### Crystals that contain indium and their density, volume per atom and minimum direct gap

For 20 crystals that contain indium, this entry gives density, volume per atom and minimum direct gap as obtained from r2SCAN+rVV10 calculations in the unnamed plane-wave code.

```
crystal,structure,density (g/cm³),volume per atom (Å³),minimum direct gap (eV)
Sc4InBAs6,P3m1,4.3,24.269,0.3
Al2In4As5P,P3m1,4.9,25.798,0.9
In2ICl,Amm2,5.0,32.657,1.5
In2AsP,P3m1,5.2,26.765,0.5
In4Se3S,P3m1,5.3,28.764,0.9
In4As3P,Amm2,5.4,27.435,0.3
GaInSbAs,R3m,5.6,28.282,0.2
ZnInAsTe,R3m,5.6,28.183,0.7
Ca2TaInO6,P4/mmm,5.9,13.217,3.3
AlInCu2O4,P-3m1,5.9,11.642,1.8
ScIn3N4,P3m1,6.1,15.149,0.9
InTlS2,I4/mcm,6.3,25.295,1.1
GaInCu2O4,P-3m1,6.4,12.143,1.5
ScIn3O6,R3,6.5,12.393,2.9
AlIn3O6,R3,6.8,11.432,2.6
Ba2InSbO6,P4/mmm,7.1,14.301,1.8
GaIn3O6,R3,7.2,11.789,2.2
In2O3,R-3c,7.3,12.641,1.8
AlIn3N4,R-3m,7.8,11.441,1.4
InAuO2,P6_3/mmc,9.8,14.565,1.4
```

The density ranges from 4.3 g/cm³ for Sc4InBAs6 to 9.8 g/cm³ for InAuO2. The density and the volume per atom mostly move in opposite directions in this table.

Compared with AlInCu2O4, InAuO2 has a higher density, 9.8 g/cm³ against 5.9 g/cm³. Even so, its volume per atom of 14.565 Å³ is larger than that of AlInCu2O4, 11.642 Å³. Mean atomic masses of 85.9 u for InAuO2 and 41.6 u for AlInCu2O4 explain the order. The atoms of InAuO2 take up more room, yet they are heavier by a greater factor, so InAuO2 is the denser crystal. Split by whether they contain arsenic, the crystals give mean densities of 5.2 g/cm³ for the 6 that do and 6.7 g/cm³ for the others.